The values in this table were calculated, not taken from elsewhere: net spin moment per atom and longitudinal speed of sound for 8 crystals of space group P4/mmm, from r2SCAN runs in the unnamed plane-wave code.

```
crystal     net moment per atom (μB)  longitudinal speed of sound (km/s)
Mn4Co3Ni                        2.14                               6.478
Ti2CoW                          0.08                               5.321
Sc2GaCo                         0.20                               5.555
ZnFe2Co4Si                      1.28                               6.569
TiMnCo4Sn2                      0.88                               5.777
Mn4Co3Pd                        2.16                               6.017
V2AlFe3                         0.17                               7.135
Gd4BiSbN4                       2.46                               2.979
```

I could not see any clear link between the net spin moment per atom and the longitudinal speed of sound in these results. The longitudinal speed of sound ranged from 2.979 km/s for Gd4BiSbN4 up to 7.135 km/s for V2AlFe3.